8 crystals that contain nitrogen listed. Their formation energy, elastic constant C11, maximum zone-centre phonon frequency without LO shift and elastic constant C44 were calculated with MACE-MPA-0, run in MACE 0.3.16.

| crystal | structure | formation energy (eV/atom) | C11 (GPa) | max. phonon at Γ, no LO shift (cm⁻¹) | C44 (GPa) |
|---|---|---|---|---|---|
| NbCrMo2N4 | P-3m1 | -0.5629 | 607.0 | 582.2 | 152.41 |
| Hf3W2N5 | R-3m | -1.0759 | 435.2 | 479.7 | 139.50 |
| YSc2GaN4 | I4/mmm | -1.3141 | 307.5 | 504.6 | 114.19 |
| Ta2V2CN3 | P3m1 | -0.8917 | 532.1 | 611.2 | 104.56 |
| Sn3N4 | P31c | 0.2442 | 166.2 | 698.4 | 38.02 |
| Li6I3N | P-3m1 | -0.9159 | 46.8 | 653.7 | 19.32 |
| Ga2In2Sb3N | R3m | 0.0527 | 76.0 | 516.1 | 15.25 |
| AlIn2Sb2N | P3m1 | 0.0254 | 65.5 | 649.7 | 14.35 |

Trend: higher elastic constant C44, higher elastic constant C11. It holds for most rows, not all. Hf3W2N5 is an exception with respect to Ta2V2CN3. Its elastic constant C44 is higher (139.50 GPa against 104.56 GPa), but its elastic constant C11 is lower (435.2 GPa against 532.1 GPa). Elastic constant C44 runs from 14.35 GPa for AlIn2Sb2N up to 152.41 GPa for NbCrMo2N4.